Calculated data: minimum optical phonon frequency, density and mean nearest-neighbour distance of 7 crystals of space group Imm2. Method: LDA. Program: SIESTA.

\begin{tabular}{lrrr}
\hline
crystal & min. optical phonon at Γ (cm⁻¹) & density (g/cm³) & mean nearest-neighbour distance (Å) \\
\hline
GaIn2As2N & 46 & 6.06 & 2.245 \\
Al2GaAs3 & 82 & 4.26 & 2.449 \\
Ga3Sb2P & 56 & 5.32 & 2.449 \\
GaIn2As2P & 54 & 5.31 & 2.467 \\
Mg3Te2Se & 50 & 3.69 & 2.644 \\
Cd3Te2Se & 34 & 5.96 & 2.671 \\
Cd4HgTe5 & 21 & 6.55 & 2.764 \\
\hline
\end{tabular}

The density of Cd4HgTe5 is 6.55 g/cm³, the highest here. The density of Mg3Te2Se is 3.69 g/cm³, the lowest here. Minimum optical phonon frequency and density tend to move in opposite directions. Where the minimum optical phonon frequency is higher, the density is mostly lower. An example that breaks the trend is Ga3Sb2P, whose minimum optical phonon frequency of 56 cm⁻¹ is higher than the 50 cm⁻¹ of Mg3Te2Se, but whose density of 5.32 g/cm³ is higher than the 3.69 g/cm³ of Mg3Te2Se.